# Data for crystals with the cubic perovskite structure: calculated maximum zone-centre phonon frequency without LO shift, minimum optical phonon frequency and mean nearest-neighbour distance

Listed here are 6 crystals with the cubic perovskite structure with their maximum zone-centre phonon frequency without LO shift, minimum optical phonon frequency and mean nearest-neighbour distance. These are calculated values, obtained with r2SCAN in GPAW, not measurements.

| crystal | max. phonon at Γ, no LO shift (cm⁻¹) | min. optical phonon at Γ (cm⁻¹) | mean nearest-neighbour distance (Å) |
|---|---|---|---|
| KNbH3 | 1343.5 | 183.0 | 2.1416 |
| CsSrH3 | 1046.1 | 68.8 | 2.6330 |
| MgTiO3 | 645.5 | -257.3 | 2.0650 |
| CsGeCl3 | 119.5 | -145.9 | 2.8431 |
| CsGeBr3 | 84.7 | -102.6 | 3.0059 |
| CsGeI3 | 69.3 | -88.7 | 3.2106 |

Broadly, the maximum zone-centre phonon frequency without LO shift moves against the mean nearest-neighbour distance: a larger mean nearest-neighbour distance mostly goes with a lower maximum zone-centre phonon frequency without LO shift. KNbH3 and MgTiO3 show an exception. The mean nearest-neighbour distance is larger for KNbH3 (2.1416 Å, against 2.0650 Å for MgTiO3), yet the maximum zone-centre phonon frequency without LO shift of KNbH3 is higher: 1343.5 cm⁻¹ against 645.5 cm⁻¹. The mean nearest-neighbour distance ranges from 2.0650 Å for MgTiO3 to 3.2106 Å for CsGeI3. Where the table below lists a negative phonon frequency, read it as an imaginary frequency. The structure in that row is therefore not stable in this form.